The density and volume per atom shown for these 6 crystals of space group I4_1/a are calculated values, obtained with PET-OMat-S+D3(BJ) in UPET. Mean atomic masses are fixed by the formula alone and are not outputs of the calculations.

```
crystal	mean atomic mass (u)	density (g/cm³)	volume per atom (Å³)
TiGeO4	30.7	5.3	9.6
HfGeO4	52.5	8.4	10.4
GeSnS4	53.3	3.7	23.6
ZrGeO4	38.0	6.0	10.6
HfTiO4	48.4	7.6	10.6
ZrHfO4	55.6	8.3	11.2
```

As a rule, though not without exceptions, the mean atomic mass is higher where the volume per atom is larger. The rule does not hold for every pair. ZrGeO4 has a larger volume per atom than HfGeO4 (10.6 Å³ against 10.4 Å³), yet a lower mean atomic mass (38.0 u against 52.5 u).